Calculated values of the density, formation energy, effective hole mass and effective electron mass are reported here for 13 crystals that contain zinc. All calculations used PBEsol as implemented in VASP.

| crystal | structure | density (g/cm³) | formation energy (eV/atom) | hole mass (mₑ) | electron mass (mₑ) |
|---|---|---|---|---|---|
| ZnCd3HgTe5 | P1 | 6.261 | −0.3278 | 0.1 | 0.04 |
| Zn2CdHgSe2S2 | Pm | 5.838 | −0.5251 | 0.1 | 0.06 |
| Zn4Cd4Te5Se3 | Pm | 5.741 | −0.4513 | 0.2 | 0.06 |
| Mg2Zn3HgTe6 | P3m1 | 5.440 | −0.4743 | 0.2 | 0.07 |
| ZnTe | zinc blende | 5.737 | −0.3997 | 0.2 | 0.08 |
| Zn4Te3Se | R3m | 5.655 | −0.4473 | 0.2 | 0.09 |
| Zn4Te2SeS | P3m1 | 5.361 | −0.5132 | 0.2 | 0.10 |
| Zn2Cd4SeS5 | P3m1 | 4.847 | −0.6359 | 0.3 | 0.11 |
| MgZn4O5 | P3m1 | 5.124 | −1.7342 | 0.7 | 0.19 |
| ZnCdSnTe3 | P3m1 | 5.385 | −0.2040 | 0.4 | 0.42 |
| Zn3P2O8 | P2_1/c | 4.001 | −2.0033 | 2.0 | 0.43 |
| Li4ZnP2 | R-3m | 2.082 | −0.5491 | 0.6 | 0.56 |
| Zr2Zn2CuAg3Se8 | C2 | 5.709 | −0.5632 | 0.9 | 0.68 |

A mean effective hole mass of 0.2 mₑ is found for the 7 entries that contain tellurium, as against 0.8 mₑ for the others. In general, the effective hole mass is larger where the effective electron mass is larger, although the trend is not strict. ZnCdSnTe3 and MgZn4O5 run against this tendency. The effective electron mass of ZnCdSnTe3 is larger (0.42 mₑ against 0.19 mₑ), yet its effective hole mass is smaller (0.4 mₑ against 0.7 mₑ). The calculations say nothing about whether each of these crystals can be produced. A number of them exist on paper only.